**Computed values of volume per atom and band gap for crystals that contain sulfur**

We start with 9 crystals that contain sulfur. Their volume per atom and band gap were calculated with PBEsol in GPAW 26.7.0, and the table shows the results. The mean atomic mass was not obtained from the calculations but simply worked out from each formula.

```
crystal           volume per atom (Å³)  mean atomic mass (u)  band gap (eV)
TiS2 (fluorite)                   17.2                    37            0.0
NaTiS2 (R-3m)                     17.5                    34            0.0
LaLuS2 (P4/mmm)                   21.9                    94            0.0
Ti2MoSnS8 (C2/m)                  19.8                    47            0.0
AgGaS2 (Pmn2_1)                   21.5                    60            0.0
GeS (Pnma)                        19.6                    52            0.7
CdHgS2 (Pca2_1)                   25.1                    94            0.3
Fe2GeS4 (spinel)                  15.9                    45            0.0
AgGaS2 (Amm2)                     21.6                    60            0.0
```

A larger volume per atom and a higher mean atomic mass tend to go together in these crystals, even if not every crystal fits the pattern. One exception is worth pointing out: NaTiS2 has a larger volume per atom than Fe2GeS4 (17.5 Å³ against 15.9 Å³), but its mean atomic mass is lower, 34 u compared with 45 u. Averaged over the 3 crystals that contain titanium, the volume per atom is 18.2 Å³. For the remaining crystals the average is 20.9 Å³.